### Values of maximum atomic spin moment and density of states near the Fermi level for films that contain iron

Here 10 films that contain iron are listed with maximum atomic spin moment and density of states near the Fermi level. These values were calculated in SIESTA 5.4.2 with LDA. The crystal structures had been relaxed beforehand with PBEsol.

| crystal | crystal structure | film | max. spin moment of an atom (μB) | DOS within 0.2 eV of the Fermi level (states/eV per atom) |
|---|---|---|---|---|
| Fe2Sb3As(010) | – | 13 Å, As at the surface | 0.964 | 0.7 |
| Fe2SnSb3(010) | – | 13 Å, Sn at the surface | 1.390 | 0.7 |
| Fe3Ni2Pt(100) | Cmmm | 5.4 Å | 3.079 | 1.0 |
| Fe2CoNi(110) | Pmmm | 4.0 Å | 2.820 | 1.0 |
| FeCo(010) | Cmme | 5.9 Å | 2.690 | 1.1 |
| V2MnFe(110) | P4/mmm | 6.0 Å | 0.461 | 1.1 |
| Fe2Co(100) | Fmmm | 7.0 Å | 2.993 | 1.1 |
| FeSe(10-10) | – | 10 Å, Se at the surface | 2.260 | 1.2 |
| MnFe2(001) | Fmmm | 6.0 Å | 2.115 | 1.5 |
| NbFe2(10-10) | P6_3/mmc | 8.1 Å | 2.032 | 1.6 |

The maximum atomic spin moment does not follow the density of states near the Fermi level in any clear way here.